The band gap and elastic constant C44 of 12 crystals of space group Fd-3m were computed with PBE. The unnamed code was used for all runs, and the table shows the results.

| crystal | band gap (eV) | C44 (GPa) |
|---|---|---|
| Ge3P4 | 0.000 | 14 |
| Ge2C | 0.000 | 29 |
| MnSe2 | 0.000 | 18 |
| Ti2C | 0.000 | 115 |
| Pd | 0.000 | 65 |
| MnTe2 | 0.000 | 14 |
| SnSe2 | 0.369 | 24 |
| MnO2 | 0.589 | 86 |
| SnS2 | 1.204 | 32 |
| Ge3N4 | 1.867 | 213 |
| Si3N4 | 3.342 | 326 |
| La2Si2O7 | 3.767 | 99 |

In general, a larger band gap goes with a higher elastic constant C44. Compare SnS2 with Ti2C. The band gap is 1.204 eV for SnS2 and 0.000 eV for Ti2C. The elastic constant C44 is 32 GPa for SnS2 and 115 GPa for Ti2C, so it is lower for the crystal with the larger band gap.